### Computed volume per atom and formation energy of crystals of space group Cmmm that contain boron

I ran PBE calculations in VASP 6.6.1 for 10 crystals of space group Cmmm that contain boron, and the table gives their volume per atom and formation energy. The mean atomic mass is fixed by the formula of each crystal, so it is not an output of the calculations.

```
crystal    mean atomic mass (u)  volume per atom (Å³)  formation energy (eV/atom)
Cr2AlB2                    30.5                  9.47                      -0.467
AlFe2B2                    32.1                  9.16                      -0.405
Er4Ni13B4                  70.3                 13.24                      -0.396
Ho4Ni13B4                  69.8                 13.30                      -0.393
Tb4Ni13B4                  68.7                 13.45                      -0.384
Pr4Ni13B4                  65.2                 14.13                      -0.312
V5Mn2B7                    31.4                  9.94                      -0.205
Er5Fe2B7                   73.1                 15.07                      -0.117
Er4Mn13B4                  67.9                 14.85                       0.096
Nd3Cr11B4                  58.2                 13.63                       0.140
```

Where the volume per atom is larger, the formation energy is mostly higher too. Ho4Ni13B4 does not follow this: its volume per atom is larger than that of V5Mn2B7 (13.30 Å³ against 9.94 Å³), yet its formation energy is lower (-0.393 eV/atom against -0.205 eV/atom). Tb4Ni13B4 and Nd3Cr11B4 have nearly the same volume per atom (13.45 Å³ and 13.63 Å³) but clearly different values of the formation energy (-0.384 eV/atom and 0.140 eV/atom). Of the crystals in the table, Nd3Cr11B4 has the highest formation energy, at 0.140 eV/atom, and Cr2AlB2 has the lowest formation energy, at -0.467 eV/atom.